Below you will find 9 films with (001) faces. Their electron affinity, minimum direct gap and ionisation energy were calculated with PBE, and GPAW was the program used. For the geometry, the structures were taken as relaxed earlier with PBEsol.

```
crystal         crystal structure                    film  electron affinity (eV)  minimum direct gap (eV)  ionisation energy (eV)
ZrHfO4(001)                  P2_1                  10.5 Å                   1.574                      2.2                     3.8
HfGeO4(001)                I4_1/a                  10.4 Å                   3.714                      4.0                     7.5
PbSe(001)               rock salt                  15.3 Å                   3.739                      0.6                     4.3
Si(001)                      C2/m        20.4 Å, H-capped                   3.900                      0.9                     4.6
TiO2(001)                P4_2/mnm                   7.4 Å                   4.057                      1.7                     5.7
Zr3Ge2O10(001)                  –  8 Å, Ge at the surface                   4.474                      2.5                     7.0
Sb2O3(001)                   Pccn                   5.4 Å                   5.146                      0.6                     5.7
SiGeO4(001)                  P2_1                  21.1 Å                   5.148                      2.9                     8.1
GeO2(001)                P4_12_12                   9.0 Å                   5.814                      2.3                     8.1
```

As a general pattern, the ionisation energy tends to be higher where the minimum direct gap is larger. Some crystals may not follow it. Looking closely, ZrHfO4(001) and Sb2O3(001) do not fit the pattern. The minimum direct gap is 2.2 eV for ZrHfO4(001) and 0.6 eV for Sb2O3(001), while the ionisation energy is 3.8 eV for ZrHfO4(001) and 5.7 eV for Sb2O3(001), so the ionisation energy of ZrHfO4(001) is lower.